## Band gap and volume per atom of crystals of space group Imm2

For 6 crystals of space group Imm2 we calculated the band gap and volume per atom with N12, using VASP, and collected the results in the table below. Unlike the other columns, the mean atomic mass does not come from the calculations but from the formula of each crystal.

```
crystal	band gap (eV)	mean atomic mass (u)	volume per atom (Å³)
Al3As2P	1.48	43.63	21.378
Al3SbAs2	1.07	58.76	24.241
Al3BiAs2	0.57	73.30	25.068
ZrWMoN3	0.00	68.84	10.989
ZrCrMoN3	0.00	46.87	10.021
ZrVMoN3	0.00	46.69	10.288
```

Of the crystals listed, Al3BiAs2 has the largest volume per atom (25.068 Å³) and ZrCrMoN3 the smallest (10.021 Å³). As a rule, the volume per atom is larger where the band gap is larger. This is a tendency, not a strict law. Al3As2P and Al3BiAs2 go against this tendency. Al3As2P has the larger band gap of the two (1.48 eV against 0.57 eV), yet its volume per atom (21.378 Å³) is smaller than that of Al3BiAs2 (25.068 Å³). If you separate the 3 crystals that contain molybdenum from the others, their mean volume per atom is 10.433 Å³, against 23.562 Å³ for the remainder.